For 6 crystals with the antifluorite structure, the minimum optical phonon frequency, volume per atom and lattice thermal conductivity at 300 K were calculated with PET-MAD-S 1.6, using UPET 0.3.1, and are summarised in the table. The column of mean atomic mass is derived from the chemical formula alone.

| crystal | min. optical phonon at Γ (cm⁻¹) | mean atomic mass (u) | volume per atom (Å³) | lattice thermal conductivity at 300 K (W/(m K)) |
|---|---|---|---|---|
| Rb2Te | 72.78 | 99.5 | 51.55 | 1.9 |
| Rb2Se | 75.87 | 83.3 | 43.24 | 2.2 |
| Li2Te | 247.86 | 47.2 | 22.84 | 8.7 |
| Mg2Si | 270.09 | 25.6 | 21.14 | 11.3 |
| Li2Se | 279.61 | 31.0 | 17.86 | 11.3 |
| Li2O | 465.22 | 10.0 | 7.97 | 27.1 |

Ranking by the volume per atom gives precisely the opposite sequence to ranking by the minimum optical phonon frequency, for every crystal in the table. The volume per atom is largest for Rb2Te, with 51.55 Å³, and smallest for Li2O, with 7.97 Å³. Among the 3 crystals that contain lithium, the volume per atom averages 16.22 Å³, against 38.64 Å³ among the others.